Calculated change in volume per atom and distance to the site's neighbours of point defects in crystals that contain copper

The table below lists the change in volume per atom and distance to the site's neighbours of 12 point defects in crystals that contain copper, as calculated with PET-OMat-S in UPET.

```
crystal,crystal structure,defect,change in volume (%),mean distance to neighbours (Å)
MnCu2SnS4,I-42m,25% Br,10.1,2.7680
CuBSe2,I-42d,12.5% Bi,4.6,2.3582
CuS2,Pa-3,6.25% Te,3.1,2.3770
LaCu5,P6/mmm,6.67% Au,2.3,2.6744
FeCu2SnS4,Fmm2,"Ag-doped, cell of 32 atoms",1.9,2.5038
Al7CuRu8,I4/mmm,"In-doped, cell of 32 atoms",1.7,2.6837
LuInCu2,Heusler,6.25% Ag,1.2,2.8977
Ga2Cu2SeS3,C2,12.5% Pd,0.8,2.4262
BaCu2O2,I4_1/amd,12.5% H,0.7,1.6119
Cu,hcp,"Al-doped, +1.5% biaxial strain in the (0001) plane, cell of 36 atoms",0.3,2.5709
Hf2Cu,I4/mmm,"Zr-doped, cell of 27 atoms",0.2,3.0389
Al5Cu3Ag2,Cm,16.7% Pt,-1.1,2.7575
```

Among all entries, the change in volume per atom is largest for MnCu2SnS4 with 25% Br, with 10.1 %, and smallest for Al5Cu3Ag2 with 16.7% Pt, with -1.1 %. The data do not show any evident connection between the distance to the site's neighbours and the change in volume per atom. Taking separately the 4 crystals that contain sulfur, one obtains a mean change in volume per atom of 4.0 %. The other crystals give a mean of 1.2 %. Although the distance to the site's neighbours of MnCu2SnS4 with 25% Br (2.7680 Å) is close to that of Al5Cu3Ag2 with 16.7% Pt (2.7575 Å), their changes in volume per atom differ markedly, at 10.1 % and -1.1 %.